I ran PBEsol calculations in VASP for 8 single layers. The table gives their density of states near the Fermi level, mean nearest-neighbour distance and work function.

```
crystal    DOS within 0.2 eV of the Fermi level (states/eV per atom)  mean nearest-neighbour distance (Å)  work function (eV)
Mo2GeO2                                                        0.946                                 1.98                4.78
Nb2GeO2                                                        0.730                                 2.06                5.26
CoTe2                                                          0.593                                 2.52                4.92
TaWTe2S2                                                       0.623                                 2.52                4.90
Zn3FeBr8                                                       0.449                                 2.59                5.21
ZrTiPTe2                                                       0.473                                 2.64                5.03
Al2Te3                                                         0.259                                 2.74                5.29
GaSbTeSe2                                                      0.344                                 2.75                5.30
```

Crystals with a higher density of states near the Fermi level mostly have a smaller work function. It is a tendency, not a strict rule. Nb2GeO2 is one case that doesn't fit. Its density of states near the Fermi level of 0.730 states/eV per atom is higher than the 0.593 states/eV per atom of CoTe2. Its work function of 5.26 eV is larger than the 4.92 eV of CoTe2. The work function ranges from 4.78 eV for Mo2GeO2 to 5.30 eV for GaSbTeSe2.